### Calculated volume per atom and band gap of crystals that contain tellurium

This exercise uses 16 crystals that contain tellurium. Their volume per atom and band gap come from calculations with PBE in VASP.

```
crystal,structure,volume per atom (Å³),band gap (eV)
WSnTe8,P422,35.3,0.000
In2CdTe2Se2,Fmm2,33.7,0.304
Mg2ZnCdTe4,Cm,33.7,1.330
BaPt2Te3,P4_12_12,33.6,0.754
SrAl4PbTe8,P422,33.5,1.468
BaTiTe3,P6_3/mmc,32.6,0.000
GaAgTe2,R3m,32.3,0.000
Mg2HgTe2S,P3m1,31.2,0.293
Zn2Cd2Te3Se,Fmm2,31.1,0.626
Zn3Cd3Te4Se2,P3m1,30.7,0.179
MgHg3Te2S2,P3m1,30.7,0.000
Mg4Zn4Te5Se3,Pm,29.4,1.170
Al3CuTe2S3,P-62m,28.4,0.000
ZnSiTe3,R3c,27.0,0.000
RuTeSe,P2_13,20.2,0.302
MoTeO6,I4/m,13.4,0.614
```

The volume per atom ranges from 13.4 Å³ for MoTeO6 to 35.3 Å³ for WSnTe8. The volume per atom and the band gap show no clear relation in this table. Zn2Cd2Te3Se and MgHg3Te2S2 are almost alike in volume per atom, with 31.1 Å³ and 30.7 Å³. In band gap they are clearly apart, with 0.626 eV and 0.000 eV.